### Comparing density, volume per atom, Debye temperature and Poisson's ratio across crystals of space group P3m1

All of the numbers in the following table come from calculations with PET-OMAD-S, run in UPET 0.3.1. They give the density, volume per atom, Debye temperature and Poisson's ratio of 11 crystals of space group P3m1.

<table>
<tr><th>crystal</th><th>density (g/cm³)</th><th>volume per atom (Å³)</th><th>elastic Debye temperature (K)</th><th>Poisson's ratio</th></tr>
<tr><td>Mg3TeS2</td><td>2.842</td><td>25.8</td><td>261</td><td>0.3549</td></tr>
<tr><td>Si5Ge</td><td>2.889</td><td>20.4</td><td>497</td><td>0.2575</td></tr>
<tr><td>Al3Ga2BN6</td><td>4.339</td><td>10.1</td><td>638</td><td>0.3388</td></tr>
<tr><td>AlGa3SbAs3</td><td>5.007</td><td>24.2</td><td>292</td><td>0.2678</td></tr>
<tr><td>Al2GaBiAs2</td><td>5.215</td><td>25.6</td><td>253</td><td>0.2914</td></tr>
<tr><td>Ca2Mg4Bi3Sb</td><td>5.305</td><td>29.0</td><td>231</td><td>0.2303</td></tr>
<tr><td>Al2InBiAs2</td><td>5.398</td><td>27.0</td><td>212</td><td>0.3324</td></tr>
<tr><td>CdHgTeSe</td><td>6.875</td><td>31.4</td><td>144</td><td>0.3727</td></tr>
<tr><td>TiTa2MoC2</td><td>11.280</td><td>13.0</td><td>395</td><td>0.3219</td></tr>
<tr><td>PdPtPbSb</td><td>12.472</td><td>21.0</td><td>189</td><td>0.3746</td></tr>
<tr><td>TaWC</td><td>16.148</td><td>12.9</td><td>387</td><td>0.3093</td></tr>
</table>

There is a clear inverse trend between the Debye temperature and the volume per atom. On the whole, the crystals with a higher Debye temperature show a smaller volume per atom. Not every pair follows the trend, however. Mg3TeS2 has a higher Debye temperature than PdPtPbSb, with 261 K compared with 189 K, but its volume per atom of 25.8 Å³ is larger than the 21.0 Å³ of PdPtPbSb. Likewise, Si5Ge and TaWC do not follow the pattern. With 497 K, Si5Ge has the higher Debye temperature, compared with 387 K for TaWC, and yet the volume per atom of Si5Ge, which is 20.4 Å³, is larger than that of TaWC, which is 12.9 Å³.